Computed density and volume per atom for a set of crystals of two elements

For 10 crystals of two elements, the density and volume per atom were calculated with PBEsol, using Quantum ESPRESSO. The results are gathered in the table below. The mean atomic mass in the table is not a result of the calculations. It follows directly from the formula.

| crystal | structure | density (g/cm³) | mean atomic mass (u) | volume per atom (Å³) |
|---|---|---|---|---|
| Si4Sn | I-4m2 | 3.41 | 46.2 | 22.53 |
| ZrGa12 | Fm-3m | 5.40 | 71.4 | 21.94 |
| Nb3Sn | Cu3Au type | 9.08 | 99.4 | 18.16 |
| GeO2 | P6_322 | 3.29 | 34.9 | 17.59 |
| NbW | Cmm2 | 13.98 | 138.4 | 16.43 |
| AlAg | Pmmn | 6.96 | 67.4 | 16.09 |
| HfC | R3m | 10.10 | 95.3 | 15.66 |
| CuRh | R-3m | 10.96 | 83.2 | 12.61 |
| Ni3P | I-4 | 8.16 | 51.8 | 10.54 |
| SiC3 | R3m | 3.31 | 16.0 | 8.04 |

The density and the volume per atom seem to vary independently of each other in this table. Density is the mean atomic mass divided by the volume per atom. With the mass in u and the volume in Å³, multiplying this ratio by 1.6605 gives the density in g/cm³.